This entry covers 11 crystals that contain indium. Their shear modulus, mean nearest-neighbour distance and elastic constant C11 come from PET-MAD-S 1.6 calculations run in UPET.

\begin{tabular}{lrrr}
\hline
crystal & shear modulus (GPa) & mean nearest-neighbour distance (Å) & C11 (GPa) \\
\hline
MgIn2As2 (R-3m) & 25.60 & 2.724 & 91.7 \\
In5Sb3AsP (R3m) & 21.84 & 2.690 & 80.3 \\
Ga3In2AuSb6 (P3m1) & 18.80 & 2.684 & 77.2 \\
AlGaIn2Sb2As2 (P-4m2) & 27.39 & 2.611 & 95.0 \\
AlGaIn4Sb2As4 (P3m1) & 25.63 & 2.581 & 93.0 \\
AlIn2As3 (I-4m2) & 29.96 & 2.555 & 105.9 \\
In5Sb3PN (R3m) & 13.24 & 2.550 & 65.6 \\
AlInAs2 (P-4m2) & 31.33 & 2.514 & 111.4 \\
ScInN2 (I4\_1/amd) & 119.18 & 2.243 & 326.2 \\
ScInN2 (P4/nmm) & 122.29 & 2.237 & 375.7 \\
InAlN2 (P4/mmm) & 144.89 & 2.194 & 454.8 \\
\hline
\end{tabular}

Looking at the mean nearest-neighbour distance, InAlN2 is at the low end of the table with 2.194 Å and MgIn2As2 at the high end with 2.724 Å. The mean nearest-neighbour distance mostly falls as the shear modulus rises. MgIn2As2 does not fit this tendency. Its shear modulus is higher than that of In5Sb3PN (25.60 GPa against 13.24 GPa), yet its mean nearest-neighbour distance is larger (2.724 Å against 2.550 Å).